We calculated densities of states near the Fermi level for 17 crystals that contain silicon. The runs used revPBE in SIESTA. Results are in the table. All geometries come from a prior relaxation with PBE. Unlike the other columns, mean atomic mass is not a calculated value. It is set by the formula.

```
crystal,structure,mean atomic mass (u),DOS within 0.2 eV of the Fermi level (states/eV per atom)
WSiGe,I4mm,95,0.17
TiPdSi2,P2_1/m,53,0.34
NiPt2IrSi4,Pm,94,0.26
Ni2SiGe,Pmc2_1,55,0.30
NiSi,Pnma,43,0.29
LaMn2Si2,I4/mmm,61,0.62
VWSi,I4mm,88,0.81
TiCoNiSi3,R3m,42,0.46
ZrTiSi2,Pmn2_1,49,0.30
NiPtSiGe,Pmc2_1,89,0.28
CoNi2Si6,P-3m1,38,0.20
TaIrSi2,Pmn2_1,107,0.39
TiVSi4,F222,35,0.34
NiPtSi2,Pmn2_1,77,0.30
HfNbSi2,Pmc2_1,82,0.47
MoSiGe,Cmmm,66,0.14
YNbSi2,Pmc2_1,59,0.29
```

- The density of states near the Fermi level ranges from 0.14 states/eV per atom for MoSiGe to 0.81 states/eV per atom for VWSi.
- No clear link between the density of states near the Fermi level and the mean atomic mass appears in these results.
- Grouped by whether they contain germanium: mean density of states near the Fermi level is 0.22 states/eV per atom for the 4 that do and 0.39 states/eV per atom for those that do not.

Whether each of these crystals can actually be made is not shown by these calculations. Some are known only on paper.